### Calculated mean nearest-neighbour distance and density of states near the Fermi level of crystals of space group P-6m2

This table holds the mean nearest-neighbour distance and density of states near the Fermi level for 9 crystals of space group P-6m2. None of it is measured: the numbers were computed with PBEsol, using VASP.

```
crystal,mean nearest-neighbour distance (Å),DOS within 0.2 eV of the Fermi level (states/eV per atom)
Sc2InP3,2.658,0.20
Zn3Au,2.652,0.22
Ag2Pb2TeC,2.694,0.29
TaInSe2,2.667,0.38
TaPbSe2,2.691,0.42
Al6CuPt,2.494,0.44
Pt4SiGe,2.529,0.46
ScNbN2Cl2,2.131,0.73
Co7Ir,2.438,1.00
```

On the whole, the mean nearest-neighbour distance goes down as the density of states near the Fermi level goes up. Expect some exceptions. An exception to watch for is TaPbSe2. Its density of states near the Fermi level of 0.42 states/eV per atom is above the 0.22 states/eV per atom of Zn3Au, and still its mean nearest-neighbour distance (2.691 Å) is larger than that of Zn3Au (2.652 Å). Of all the entries, Ag2Pb2TeC has the largest mean nearest-neighbour distance, at 2.694 Å, and ScNbN2Cl2 has the smallest, at 2.131 Å.